## Calculated maximum shift of a host atom and outward shift of the neighbours for silicon vacancies in crystals that contain tin

This table collects calculated maximum shift of a host atom and outward shift of the neighbours for 17 silicon vacancies in crystals that contain tin. The method throughout is PET-OMat-S, and the program is UPET.

```
crystal    crystal structure                                                                                         defect  max. shift of a host atom (Å)  mean outward shift of neighbours (Å)
Si7Sn                     Pm                                                    Si vacancy (site 6 of 14), cell of 31 atoms                          2.164                                 -0.60
Si3Sn2C                 P3m1                                                    Si vacancy (next to 4 Si), cell of 23 atoms                          2.040                                 -0.58
Si6Ge5Sn                P3m1                                                     Si vacancy (site 4 of 6), cell of 35 atoms                          1.915                                 -0.52
Si4SnC                  P3m1  Si vacancy (next to 3 C and 1 Si), −1.6% biaxial strain in the (0001) plane, cell of 23 atoms                          1.963                                 -0.45
Si5Ge3Sn2                 Cm                                                     Si vacancy (site 1 of 5), cell of 29 atoms                          2.061                                 -0.44
Si10GeSn                  Cm                                                    Si vacancy (site 2 of 10), cell of 35 atoms                          1.907                                 -0.42
Si5Sn2                   R3m                                                    Si vacancy (site 1 of 10), cell of 41 atoms                          0.388                                 -0.38
Si3Ge3Sn2                 Cm                                                     Si vacancy (site 3 of 3), cell of 31 atoms                          1.028                                 -0.33
Si14GeSn               P-42m                                                     Si vacancy (site 2 of 5), cell of 31 atoms                          0.510                                 -0.31
SiSn             zinc blende                                                                   Si vacancy, cell of 31 atoms                          0.279                                 -0.28
Si5Sn3                  Cmm2                                                     Si vacancy (site 3 of 3), cell of 31 atoms                          0.462                                 -0.26
Si8Ge3Sn                P3m1                                                     Si vacancy (site 5 of 8), cell of 35 atoms                          0.286                                 -0.21
Si7Ge6Sn                 R3m                                                     Si vacancy (site 7 of 7), cell of 41 atoms                          0.293                                 -0.18
Si3SnO8                 Cmmm                                                     Si vacancy (site 1 of 2), cell of 23 atoms                          0.270                                  0.16
Si2GeSnO8               Pmmm                                                     Si vacancy (site 2 of 2), cell of 35 atoms                          0.441                                  0.19
Si7SnC8                   Pm                                                     Si vacancy (site 4 of 7), cell of 31 atoms                          0.329                                  0.20
Mg2SiSnN4                I-4                                                                   Si vacancy, cell of 31 atoms                          0.366                                  0.36
```

Among these crystals the outward shift of the neighbours is largest for the Si vacancy in Mg2SiSnN4 and smallest for the Si vacancy in Si7Sn, with values of 0.36 Å and -0.60 Å. The outward shift of the neighbours and the maximum shift of a host atom tend to run in opposite directions here. Where the outward shift of the neighbours is larger, the maximum shift of a host atom is mostly smaller. Compare the Si vacancy in Si2GeSnO8 with the Si vacancy in SiSn: the outward shift of the neighbours of the Si vacancy in Si2GeSnO8 is larger (0.19 Å against -0.28 Å), while its maximum shift of a host atom is larger (0.441 Å against 0.279 Å). This runs against the tendency. Comparing the Si vacancy in Mg2SiSnN4 with the Si vacancy in Si8Ge3Sn gives one more exception: the Si vacancy in Mg2SiSnN4 has a larger outward shift of the neighbours, 0.36 Å against -0.21 Å, yet a larger maximum shift of a host atom, 0.366 Å against 0.286 Å.